**Sheets that contain selenium: electron affinity, band gap and ionisation energy**

For each of 7 sheets that contain selenium, the table shows the electron affinity, band gap and ionisation energy. These figures were computed with r2SCAN+rVV10, using VASP. The structures come from an earlier relaxation with PBE+D3(BJ).

```
crystal                            form  electron affinity (eV)  band gap (eV)  ionisation energy (eV)
PtSe2     parallel, Se over a deeper Se                     4.7            0.4                   5.052
GeSn2Se6                   single layer                     5.5            0.6                   6.108
HfSe2                          5 layers                     5.1            0.7                   5.800
SnSe2                          5 layers                     5.4            0.8                   6.142
MoSe2                          2 layers                     4.1            1.2                   5.282
Sc2CdSe4                   single layer                     4.1            1.6                   5.672
WSe2                       single layer                     3.5            1.8                   5.311
```

Among these crystals, WSe2 has the largest band gap (1.8 eV) and PtSe2 the smallest band gap (0.4 eV). As a rule here, the band gap is smaller in crystals whose electron affinity is larger. SnSe2 and PtSe2 go against this. Although SnSe2 has the larger electron affinity of the two (5.4 eV and 4.7 eV), its band gap of 0.8 eV is larger than the 0.4 eV of PtSe2.